**A look at elastic constant C33, Young's modulus and Grüneisen parameter in crystals that contain germanium**

For 8 crystals that contain germanium, the elastic constant C33, Young's modulus and Grüneisen parameter shown below come from calculations with PET-OMAD-S, run in UPET 0.3.1.

```json
[
  {"crystal": "Co4Si3Ge (R3)", "C33 (GPa)": 363.14, "Young's modulus (GPa)": 279, "Grüneisen parameter at 300 K": 1.86},
  {"crystal": "MgGeO3 (R-3)", "C33 (GPa)": 272.67, "Young's modulus (GPa)": 241, "Grüneisen parameter at 300 K": 1.24},
  {"crystal": "GeSnO4 (I4_1/a)", "C33 (GPa)": 216.91, "Young's modulus (GPa)": 145, "Grüneisen parameter at 300 K": 1.40},
  {"crystal": "Ge2C (I4_1/amd)", "C33 (GPa)": 195.88, "Young's modulus (GPa)": 159, "Grüneisen parameter at 300 K": 0.84},
  {"crystal": "SiGe2C (P-4m2)", "C33 (GPa)": 187.46, "Young's modulus (GPa)": 164, "Grüneisen parameter at 300 K": 0.82},
  {"crystal": "CaRu2Ge2 (I4/mmm)", "C33 (GPa)": 151.68, "Young's modulus (GPa)": 133, "Grüneisen parameter at 300 K": 1.61},
  {"crystal": "Si5Ge (I-4m2)", "C33 (GPa)": 130.91, "Young's modulus (GPa)": 123, "Grüneisen parameter at 300 K": 0.37},
  {"crystal": "GeO2 (P4_12_12)", "C33 (GPa)": 40.52, "Young's modulus (GPa)": 49, "Grüneisen parameter at 300 K": 0.25}
]
```

Looking at Grüneisen parameter alone, Co4Si3Ge leads with 1.86, and GeO2 trails with 0.25. By and large, the larger the Grüneisen parameter, the higher the elastic constant C33. The tendency has exceptions, among them CaRu2Ge2 and MgGeO3. Although the Grüneisen parameter of CaRu2Ge2 is larger, at 1.61 against 1.24, its elastic constant C33 is lower: 151.68 GPa against 272.67 GPa.